**Survey of mean nearest-neighbour distance and Fermi velocity across crystals of space group P3m1**

This table reports calculated mean nearest-neighbour distance and Fermi velocity for 11 crystals of space group P3m1. All values come from PBE calculations performed in VASP.

```
crystal  mean nearest-neighbour distance (Å)  mean Fermi velocity (×10⁵ m/s)
ZrTaCN                                2.2432                            5.33
WMoSiC                                2.2966                            4.29
SiSn2C                                2.3317                            3.43
CoNiCu                                2.4730                            2.92
AlCoPt                                2.4989                            3.03
ZrSiGe2                               2.5125                            2.02
Cu2AgRu                               2.6147                            4.13
CoPdPt                                2.6199                            3.67
AgPt2Ru                               2.7252                            3.03
Hf2AlCu                               2.7565                            3.27
In2NiSn                               2.8230                            6.90
```

The Fermi velocity ranges from 2.02 ×10⁵ m/s for ZrSiGe2 to 6.90 ×10⁵ m/s for In2NiSn. The data do not indicate a systematic dependence of the mean nearest-neighbour distance on the Fermi velocity.